## Data brief: surface energy and mean nearest-neighbour distance of films with (100) faces that contain silicon

The table lists the surface energy and mean nearest-neighbour distance of 14 films with (100) faces that contain silicon, calculated with PET-OMAD-S in UPET.

```
crystal          crystal structure    film  surface energy (J/m²)  mean nearest-neighbour distance (Å)
Si2CN4(100)                   Aea2  11.1 Å                  1.267                                1.483
Si2GeC(100)                 Pmn2_1   3.4 Å                  1.045                                1.931
VCoSi(100)                    Pnma   6.0 Å                  3.387                                2.277
Ni2Si(100)                    Pnma   4.9 Å                  2.057                                2.289
Si2Ge4Sn3C(100)               Imm2   4.0 Å                  0.651                                2.290
PtSi(100)                     Pnma   5.6 Å                  1.625                                2.367
TiPtSiGe(100)               Pmn2_1   3.6 Å                  1.403                                2.391
TiVSi3Ge(100)                   C2   4.2 Å                  1.698                                2.502
TiMoSi2Ge2(100)                 C2   6.3 Å                  1.762                                2.540
YSi(100)                      Cmcm   4.3 Å                  1.517                                2.598
Ti2SiGe(100)                  C2/m   6.5 Å                  1.126                                2.605
Hf4ZnSi(100)                  I422  13.2 Å                  2.257                                2.686
NaAlSi(100)                 P4/nmm  10.3 Å                  0.706                                2.703
BaMgSi(100)                 P4/nmm  11.5 Å                  0.787                                2.941
```

The mean nearest-neighbour distance was largest for BaMgSi(100), with 2.941 Å, and smallest for Si2CN4(100), with 1.483 Å. In this set, the mean nearest-neighbour distance did not follow the surface energy in any clear way.